## Data brief: mean nearest-neighbour distance and density of states near the Fermi level of crystals with the bcc structure

The table lists the mean nearest-neighbour distance and density of states near the Fermi level of 6 crystals with the bcc structure, calculated with PBE+D3 in CP2K 2026.2.

```
crystal,mean nearest-neighbour distance (Å),DOS within 0.2 eV of the Fermi level (states/eV per atom)
La,3.63,2.654
In,3.28,0.479
Mg,3.10,0.371
Sb,3.28,0.616
Ga,2.90,0.407
Ca,3.86,1.540
```

As a tendency, a larger mean nearest-neighbour distance goes with a higher density of states near the Fermi level. Compare Mg with Ga: the mean nearest-neighbour distance is 3.10 Å against 2.90 Å, so larger for Mg, while the density of states near the Fermi level of Mg is lower, 0.371 states/eV per atom against 0.407 states/eV per atom. The mean nearest-neighbour distance of Ca is the largest in the table, at 3.86 Å, and that of Ga the smallest, at 2.90 Å.